# Crystals of space group C2/m, calculated minimum direct gap and effective hole mass

This section collects minimum direct gap and effective hole mass for 11 crystals of space group C2/m. All values are my own PBE results from FLEUR. All structures used here had first been relaxed with PBEsol.

| crystal | minimum direct gap (eV) | hole mass (mₑ) |
|---|---|---|
| Sc3Al2InN6 | 0.85 | 0.3 |
| LiBiO3 | 1.28 | 1.7 |
| Y5InN6 | 1.13 | 0.5 |
| LiAu7O4 | 0.47 | 0.3 |
| Lu3InN4 | 1.39 | 0.6 |
| Ga2In3N5 | 1.01 | 0.6 |
| Mg5Zn2O7 | 3.45 | 1.6 |
| YSc2Al3N6 | 0.71 | 0.3 |
| Si3CO8 | 3.10 | 1.5 |
| Sc5GaN6 | 1.15 | 0.4 |
| Sc5In2N7 | 1.31 | 0.5 |

At the top end of minimum direct gap is Mg5Zn2O7 with 3.45 eV. At the bottom end is LiAu7O4 with 0.47 eV. I see a general tendency for effective hole mass and minimum direct gap to increase together. LiBiO3 goes against this. Its effective hole mass is larger than that of Lu3InN4 (1.7 mₑ against 0.6 mₑ), yet its minimum direct gap is smaller (1.28 eV against 1.39 eV). Among the 4 entries that contain oxygen, the minimum direct gap averages 2.08 eV. The remaining crystals average 1.08 eV.